# Survey of elastic constant C12, maximum zone-centre phonon frequency without LO shift and elastic constant C11 across crystals that contain silicon

For 12 crystals that contain silicon, the elastic constant C12, maximum zone-centre phonon frequency without LO shift and elastic constant C11 were calculated with PET-OMat-S using UPET, and the results are collected in the table below.

| crystal | C12 (GPa) | max. phonon at Γ, no LO shift (cm⁻¹) | C11 (GPa) |
|---|---|---|---|
| TiNiSi (P-62m) | 96.96 | 420 | 266 |
| PdWSi (I4mm) | 266.44 | 301 | 176 |
| V2FeSi (Heusler) | 230.69 | 354 | 139 |
| Pd3PtSi4 (P4mm) | 141.85 | 377 | 164 |
| La2NiSiO6 (P4/mmm) | 98.76 | 856 | 303 |
| IrRuSi4 (P4/mmm) | 120.70 | 351 | 247 |
| Zr5Si2C3 (R-3m) | 89.94 | 590 | 267 |
| SrIn2Si2 (I4/mmm) | 53.38 | 371 | 48 |
| Pd2Pt2SiGe (P-6m2) | 277.13 | 265 | 146 |
| Hf2CoNi3Si4 (P-4m2) | 120.50 | 506 | 244 |
| Ti4PdSi (P-6m2) | 130.65 | 341 | 202 |
| SiO2 (P3_121) | 7.16 | 1134 | 89 |

The highest elastic constant C12 in the table belongs to Pd2Pt2SiGe (277.13 GPa). The lowest elastic constant C12 belongs to SiO2 (7.16 GPa). As a rule, though not without exceptions, the crystals with a higher maximum zone-centre phonon frequency without LO shift are those with a lower elastic constant C12. An exception is La2NiSiO6 compared with SrIn2Si2: although the maximum zone-centre phonon frequency without LO shift of La2NiSiO6 is higher (856 cm⁻¹ against 371 cm⁻¹), its elastic constant C12 is higher (98.76 GPa against 53.38 GPa). Splitting the table, the 4 entries that contain palladium average 204.02 GPa in elastic constant C12, compared with 102.26 GPa for the others. V2FeSi and IrRuSi4 are practically level in maximum zone-centre phonon frequency without LO shift, with 354 cm⁻¹ and 351 cm⁻¹, yet their elastic constant C12 differs clearly, being 230.69 GPa for the former and 120.70 GPa for the latter.